### Birefringence, volume per atom and static permittivity for a set of crystals that contain magnesium

We report calculated birefringence, volume per atom and static permittivity for 6 crystals that contain magnesium. Calculations used PBEsol in VASP.

| crystal | birefringence, extraordinary less ordinary index | volume per atom (Å³) | static relative permittivity |
|---|---|---|---|
| MgZnGa4O8 (F-43m) | 0.000 | 10.43 | 10.6 |
| KMgBO3 (P6_3/mmc) | -0.074 | 10.98 | 7.9 |
| Ca3MgF8 (Pm-3m) | 0.000 | 12.48 | 10.0 |
| Mg2HfTiO6 (P4mm) | -0.030 | 12.82 | 26.2 |
| Mg6Se5S (P-62m) | 0.002 | 19.81 | 15.2 |
| Mg2SeS (R3m) | -0.005 | 24.27 | 7.0 |

Volume per atom varies independently of birefringence across the listed crystals, as far as the table shows. The 3 crystals that contain oxygen have a mean volume per atom of 11.41 Å³, against 18.85 Å³ for the remainder.